# Band gaps in crystals of space group P1, calculated values

Calculated data: band gaps of 8 crystals of space group P1. Method: r2SCAN+rVV10. Program: VASP. Structures were relaxed with PBE before these calculations. Unlike the other columns, the mean atomic mass is derived from the formula.

```
crystal,band gap (eV),mean atomic mass (u)
NaAgBi2P4Se12,2.0,81.02
Al2GaInN4,2.2,36.82
Al2Ga2Se3S3,2.1,52.65
Hf3WO8,0.0,70.61
SiGeSn2O8,3.1,38.84
Mg4SiGe2SnN8,2.9,31.33
Nb4AsP3,0.0,67.43
HfSi2SnO8,3.8,40.11
```

Band gap and mean atomic mass tend to move in opposite directions. Where the band gap is larger, the mean atomic mass is mostly lower. Compare HfSi2SnO8 with Al2GaInN4. HfSi2SnO8 has the larger band gap (3.8 eV against 2.2 eV), but its mean atomic mass is higher (40.11 u against 36.82 u). Mean band gap: 3.3 eV for the 3 crystals that contain silicon, 1.3 eV for the rest. Whether each crystal can be made is not shown by calculations like these. Some may exist only on paper.